This section collects the net spin moment per atom and density of states near the Fermi level of 18 crystals that contain oxygen. Every value was obtained from LDA calculations carried out in SIESTA. The geometries were taken from an earlier relaxation with PBEsol.

```
crystal                    net moment per atom (μB)  DOS within 0.2 eV of the Fermi level (states/eV per atom)
TiTaO4 (Cmmm)                                  0.00                                                      0.618
NiO (rock salt)                                0.00                                                      0.939
Sr2TaRuO6 (P4/mmm)                             0.08                                                      0.345
Y2NiO4 (I4/mmm)                                0.08                                                      0.378
SrCaZrVO6 (Pmmm)                               0.09                                                      0.272
TiVO4 (Cmmm)                                   0.17                                                      0.480
Ca2MnZnO6 (P4/mmm)                             0.17                                                      0.752
RuPbO3 (cubic perovskite)                      0.19                                                      0.785
Ca2HfRuO6 (I4/m)                               0.20                                                      0.297
CaCrMoO6 (P312)                                0.22                                                      0.556
Ba2CoAg2Se2O2 (I4/mmm)                         0.26                                                      0.506
Ba2CoWO6 (Fm-3m)                               0.30                                                      0.459
VO2 (P4_2/mnm)                                 0.32                                                      0.565
TaFePb2O6 (P4/mmm)                             0.36                                                      0.306
Ba2NbFeO6 (P4/mmm)                             0.38                                                      0.263
BiFeO3 (R3c)                                   0.62                                                      0.612
CrO2 (P4_2/mnm)                                0.67                                                      0.256
FeCO3 (R-3c)                                   0.80                                                      1.020
```

Neither a rising nor a falling tendency of the density of states near the Fermi level with the net spin moment per atom can be made out in these data. The 4 crystals that contain iron have a mean net spin moment per atom of 0.54 μB, while the mean for the remaining crystals is 0.20 μB.

Calculations of this kind do not show whether all of these crystals can actually be made, and some of them exist only on paper.